**Calculated outward shift of the neighbours and maximum shift of a host atom of point defects in crystals that contain carbon**

The table below lists 9 point defects in crystals that contain carbon with their outward shift of the neighbours and maximum shift of a host atom, all calculated with PET-OMat-S in UPET 0.3.1.

```
crystal   crystal structure                                               defect  mean outward shift of neighbours (Å)  max. shift of a host atom (Å)
HfTiNbC3               P3m1                  Nb-on-Hf antisite, cell of 24 atoms                                −0.024                            0.0
TiMoC2                 R-3m                         Mo vacancy, cell of 27 atoms                                 0.004                            0.1
ZrTa2C3                Pmmn                         Zr vacancy, cell of 23 atoms                                 0.045                            0.1
TiTaNbC3               I4mm                         Ta vacancy, cell of 29 atoms                                 0.048                            0.1
Hf5CN4                 R-3m            N vacancy (site 1 of 2), cell of 29 atoms                                 0.057                            0.1
ZrTaC2               P4/mmm  C vacancy (next to 2 Ta and 4 Zr), cell of 31 atoms                                 0.075                            0.1
CO2                P4_12_12                          C vacancy, cell of 23 atoms                                 0.150                            0.2
SiC                wurtzite                         Si vacancy, cell of 35 atoms                                 0.173                            0.2
HfSiC2                 P3m1           Si vacancy (site 2 of 3), cell of 35 atoms                                 0.403                            0.5
```

Broadly speaking, the crystals whose outward shift of the neighbours is larger are also the ones whose maximum shift of a host atom is larger.